**Formation energy and volume per atom in crystals that contain aluminium**

Here we collect the formation energy and volume per atom of 8 crystals that contain aluminium. The values come from calculations with PBEsol, run in VASP.

\begin{tabular}{lrrr}
\hline
crystal & structure & formation energy (eV/atom) & volume per atom (Å³) \\
\hline
AlIn4Sb2As3 & C2 & -0.165 & 29.497 \\
Al4Sb3As & P-43m & -0.168 & 27.632 \\
LaAl6 & P4/nbm & -0.196 & 20.218 \\
Al8Si3C3 & Cm & 0.111 & 14.860 \\
Al2NiRh & C2/m & -0.565 & 13.040 \\
Al2Cd3O6 & R3m & -1.792 & 12.479 \\
YAl2InN4 & P4/mmm & -0.775 & 11.342 \\
LaAl2BiO6 & P4/mmm & -2.804 & 10.654 \\
\hline
\end{tabular}

AlIn4Sb2As3 has the largest volume per atom in the table, 29.497 Å³. LaAl2BiO6 has the smallest, 10.654 Å³. Crystals with a higher formation energy mostly have a larger volume per atom as well. Al8Si3C3 and Al4Sb3As go against this trend. Al8Si3C3 has the higher formation energy of the two, 0.111 eV/atom against -0.168 eV/atom. Yet its volume per atom is smaller: 14.860 Å³ against 27.632 Å³.